Calculations with Stillinger-Weber in LAMMPS give the longitudinal speed of sound and minimum optical phonon frequency shown here. The set holds 17 crystals that contain mercury. Mean atomic mass needs no calculation. The formula alone gives it.

| crystal | structure | longitudinal speed of sound (km/s) | min. optical phonon at Γ (cm⁻¹) | mean atomic mass (u) |
|---|---|---|---|---|
| Zn3CdHgSe5 | Imm2 | 3.95 | 42 | 90 |
| ZnCd2HgTe4 | Pm | 3.31 | 48 | 125 |
| Cd5HgSeS5 | Cm | 4.47 | 68 | 83 |
| ZnCd2Hg2Se5 | Imm2 | 3.62 | 40 | 109 |
| Zn3HgTe4 | Cm | 3.53 | 48 | 113 |
| Zn5HgSe2S4 | Cm | 4.85 | 58 | 68 |
| HgCdSe2 | R3m | 3.49 | 59 | 118 |
| Hg6TeS5 | P31m | 3.44 | 51 | 124 |
| Hg4TeS3 | P3m1 | 3.28 | 32 | 128 |
| Hg6TeS5 | C2 | 3.44 | 57 | 124 |
| Zn5HgTeS5 | P3m1 | 4.48 | 29 | 68 |
| HgCdSe2 | Cm | 3.49 | 53 | 118 |
| ZnCd2HgS4 | P3m1 | 4.71 | 51 | 77 |
| Zn3Hg2Te5 | I-4m2 | 3.25 | 35 | 124 |
| Zn5Hg2Te6Se | Imm2 | 3.51 | 30 | 112 |
| Hg4TeSe2S | P-42m | 3.08 | 59 | 140 |
| CdHg4S5 | Imm2 | 3.81 | 50 | 108 |

Compare minimum optical phonon frequency with mean atomic mass. No clear pattern emerges in this table.